Point defects in crystals that contain niobium, computed maximum gap near the Fermi level and maximum atomic spin moment

For 14 point defects in crystals that contain niobium, maximum gap near the Fermi level and maximum atomic spin moment were calculated with PBEsol, using VASP 6.6.1. The results are tabulated below.

| crystal | crystal structure | defect | max. gap near the Fermi level (eV) | max. spin moment of an atom (μB) |
|---|---|---|---|---|
| LaYNb2O8 | C2 | Ti-doped, cell of 24 atoms | 3.446 | 0.124 |
| ScNbO4 | P2/c | Sc-on-Nb antisite, cell of 24 atoms | 3.370 | 0.298 |
| NaLiTaNbO6 | R3 | Nb vacancy, cell of 39 atoms | 3.083 | 0.715 |
| Lu2NbVO8 | I-4 | Li interstitial, cell of 25 atoms | 2.754 | 0.482 |
| Li7NbO6 | R3 | Nb interstitial, cell of 29 atoms | 2.412 | 0.573 |
| YNbO4 | C2/c | 12.5% N | 2.333 | 0.470 |
| YScNb2O8 | P2 | Nb vacancy (4-fold site), cell of 23 atoms | 2.281 | 0.867 |
| TaNbAl2N4O2 | P1 | C-doped, cell of 30 atoms | 2.131 | 0.288 |
| Li2TaNbO6 | R-3 | Nb vacancy, cell of 39 atoms | 2.083 | 0.539 |
| Li3NbS4 | P-43m | 6.25% As | 1.901 | 0.290 |
| TaNbO5 | P2/m | N-doped, cell of 28 atoms | 1.289 | 0.492 |
| NbVO5 | Cc | 3.33% N | 1.005 | 0.487 |
| TaNbV2O10 | P4 | 5% N | 0.889 | 0.446 |
| NbSe2Br2 | – | Ti-doped, sheet, cell of 30 atoms | 0.478 | 0.391 |

Of all entries, Ti-doped LaYNb2O8 shows the largest maximum gap near the Fermi level (3.446 eV) and Ti-doped NbSe2Br2 the smallest (0.478 eV). Within these crystals, maximum atomic spin moment says little about maximum gap near the Fermi level. The Li interstitial in Lu2NbVO8 (0.482 μB) and NbVO5 with 3.33% N (0.487 μB) are close in maximum atomic spin moment, yet their maximum gap near the Fermi level is 2.754 eV and 1.005 eV.